Calculated density and volume per atom of crystals that contain arsenic

The table lists the density and volume per atom of 13 crystals that contain arsenic, calculated with rev-vdW-DF2 in CP2K 2026.2. The mean atomic mass is not a calculated result but follows from the chemical formula.

```
crystal       structure  mean atomic mass (u)  density (g/cm³)  volume per atom (Å³)
AlGa3As2P2           Pm                 55.99             4.19                  22.2
GaB5As3P3          P3m1                 36.79             4.32                  14.1
GaIn5As3P3         P3m1                 80.13             4.91                  27.1
Ba8Bi2AsP          Amm2                135.21             5.31                  42.3
WAsF              P-6m2                 92.59             9.67                  15.9
B2AsN             P-4m2                 27.64             4.74                   9.7
Al2AsP            P-4m2                 39.96             3.01                  22.1
In5Sb2As3            Cm                104.24             5.37                  32.3
Ga3AlAs4          I-42m                 66.98             4.68                  23.7
AlIn4As5            R3m                 86.09             5.04                  28.3
GaAs        zinc blende                 72.32             5.04                  23.8
PtAs2         CdI2 type                114.97            10.00                  19.1
ZnCdSn2As4          I-4                 89.36             5.29                  28.0
```

At the extremes of density lie PtAs2, with 10.00 g/cm³, and Al2AsP, with 3.01 g/cm³. A higher density mostly goes with a higher mean atomic mass. B2AsN departs from this trend: its density of 4.74 g/cm³ exceeds the 4.19 g/cm³ of AlGa3As2P2, yet its mean atomic mass of 27.64 u is lower than the 55.99 u of AlGa3As2P2. The lower density of AlGa3As2P2 relative to B2AsN arises from its larger volume per atom, 22.2 Å³ compared with 9.7 Å³. This outweighs its higher mean atomic mass. Likewise, WAsF combines a higher density than Ba8Bi2AsP (9.67 g/cm³ vs. 5.31 g/cm³) with a lower mean atomic mass (92.59 u vs. 135.21 u). Although the atoms of Ba8Bi2AsP are heavier than those of WAsF, each takes up more volume (42.3 Å³ against 15.9 Å³), and this accounts for the lower density of Ba8Bi2AsP. The density of Ba8Bi2AsP, 5.31 g/cm³, is close to that of ZnCdSn2As4, 5.29 g/cm³. Their mean atomic masses, 135.21 u and 89.36 u, are not.